## Elastic constant C13, elastic constant C33 and shear modulus of crystals of four elements

Values: elastic constant C13, elastic constant C33 and shear modulus of 13 crystals of four elements, obtained from PBEsol calculations run in the unnamed code.

```
crystal              C13 (GPa)  C33 (GPa)  shear modulus (GPa)
KAs4IO6 (P6/mmm)           8.4         27                15.87
AlGaInSb3 (P3m1)          26.9         94                25.51
YBi2ClO4 (P4/mmm)         32.0         91                39.82
Al2GaAs2P (P3m1)          38.9        149                42.84
LaBiTeO2 (I4mm)           43.8         98                33.71
In3AgAs2Se2 (P-4m2)       46.0         70                19.06
Ti4AlInC2 (P-6m2)         62.4        273               112.80
Cu2HgSiS4 (I-42m)         71.3        105                30.44
AlGa3PN3 (P3m1)           79.6        298                79.16
Ti2CoCuSb2 (R3m)          92.9        209                56.50
TaNbCN (P-6m2)           130.3        824               190.62
Nb4MoC2N3 (P-6m2)        145.3        824               203.07
ZrHfNbN3 (P3m1)          214.8        452               167.40
```

Broadly, shear modulus and elastic constant C33 rise together, so a higher shear modulus usually means a higher elastic constant C33. The trend fails for YBi2ClO4 against Cu2HgSiS4. With the higher shear modulus (39.82 GPa against 30.44 GPa), YBi2ClO4 has the lower elastic constant C33 (91 GPa against 105 GPa). The shear modulus is highest for Nb4MoC2N3, at 203.07 GPa, and lowest for KAs4IO6, at 15.87 GPa.